Point defects in crystals that contain tin and their defect formation energy and maximum gap near the Fermi level

The defect formation energy and maximum gap near the Fermi level of 7 point defects in crystals that contain tin were computed with PBE in VASP. The table collects the results.

| crystal | crystal structure | defect | defect formation energy (eV) | max. gap near the Fermi level (eV) |
|---|---|---|---|---|
| Si3Ge2Sn | Imm2 | Si-on-Sn antisite, cell of 30 atoms | -0.28 | 0.312 |
| ZnCdGeSnO6 | R3 | Ge vacancy, cell of 39 atoms | 9.23 | 0.919 |
| Si5SnC6 | R3 | C vacancy (site 3 of 4), cell of 23 atoms | 4.79 | 1.365 |
| SnO2 | Cmmm | O vacancy (site 1 of 2), −2.4% biaxial strain in the (110) plane, cell of 23 atoms | 3.64 | 1.365 |
| SiGe4SnN8 | P1 | Si-on-Ge antisite (site 3 of 4), cell of 28 atoms | -2.28 | 1.397 |
| Si3Ge2SnN8 | Pm | Sn interstitial, cell of 43 atoms | 3.83 | 1.464 |
| MgCdSn2O6 | R3 | Mg vacancy, cell of 39 atoms | 8.94 | 1.678 |

- At 1.678 eV, the maximum gap near the Fermi level of the Mg vacancy in MgCdSn2O6 is the largest in the set. The maximum gap near the Fermi level of the Si-on-Sn antisite in Si3Ge2Sn is the smallest, at 0.312 eV.
- We find no clear link between the maximum gap near the Fermi level and the defect formation energy here.
- The 4 crystals that contain germanium have a mean maximum gap near the Fermi level of 1.023 eV. The others have a mean of 1.469 eV.

Each defect is neutral, and its energy is for atoms exchanged with the pure elements.